### Data for crystals of space group P4/mmm: shear modulus, linear thermal expansion coefficient at 300 K and transverse speed of sound

This table contains calculated shear modulus, linear thermal expansion coefficient at 300 K and transverse speed of sound for 10 crystals of space group P4/mmm. Method: PET-OMAD-S. Code: UPET.

| crystal | shear modulus (GPa) | linear thermal expansion at 300 K (×10⁻⁶/K) | transverse speed of sound (km/s) |
|---|---|---|---|
| RbCu4S3 | 19 | 33.4 | 1.890 |
| CaPbF4 | 29 | 23.9 | 2.228 |
| Mg4SiGe | 39 | 15.6 | 3.876 |
| Sc2CuRu | 51 | 11.1 | 2.794 |
| NiIrSi4 | 52 | 9.1 | 2.711 |
| TaNbMo2 | 55 | 6.8 | 2.151 |
| ScInN2 | 116 | 10.4 | 4.218 |
| NbAlIr2 | 117 | 8.1 | 2.840 |
| HfTiN2 | 159 | 5.5 | 3.962 |
| TaCo2Ir | 159 | 6.0 | 3.149 |

The table shows a broad inverse relation between shear modulus and linear thermal expansion coefficient at 300 K: a higher shear modulus usually accompanies a smaller linear thermal expansion coefficient at 300 K. A deviation: ScInN2 has shear modulus 116 GPa and linear thermal expansion coefficient at 300 K 10.4 ×10⁻⁶/K, while NiIrSi4 has shear modulus 52 GPa and linear thermal expansion coefficient at 300 K 9.1 ×10⁻⁶/K. Although the shear modulus of ScInN2 is higher, its linear thermal expansion coefficient at 300 K is larger.